Computed density of states near the Fermi level and work function, films with (110) faces

The following table holds calculated density of states near the Fermi level and work function for 8 films with (110) faces. We run all calculations with PBE+rVV10L in VASP. We take the structures from an earlier relaxation with PBEsol.

```
crystal          crystal structure                     film  DOS within 0.2 eV of the Fermi level (states/eV per atom)  work function (eV)
MgNi2Sn(110)               Heusler                    6.5 Å                                                      0.597                 4.3
ScTaGa2As2(110)               F222                    4.4 Å                                                      0.449                 4.1
LuAlNiRe(110)                F-43m                    8.9 Å                                                      1.038                 3.3
CoNiSi4(110)                  C2/m                   10.8 Å                                                      0.420                 5.1
Al2GaPt3(110)                    –  13 Å, Ga at the surface                                                      0.383                 4.8
Au(110)                        bcc                   11.5 Å                                                      0.305                 5.2
WMo(110)                      Cmme                    6.4 Å                                                      1.026                 4.4
W3Mo2(110)                    C2/m                    4.2 Å                                                      1.024                 4.4
```

The table places LuAlNiRe(110) at one end of the density of states near the Fermi level range, with 1.038 states/eV per atom, and Au(110) at the other, with 0.305 states/eV per atom. Crystals with a higher density of states near the Fermi level mostly have a smaller work function.

One departure is seen for WMo(110), whose density of states near the Fermi level of 1.026 states/eV per atom is higher than the 0.449 states/eV per atom of ScTaGa2As2(110), while its work function of 4.4 eV is larger than the 4.1 eV of ScTaGa2As2(110). The density of states near the Fermi level of LuAlNiRe(110) (1.038 states/eV per atom) is close to that of WMo(110) (1.026 states/eV per atom), while their work functions differ clearly: 3.3 eV against 4.4 eV.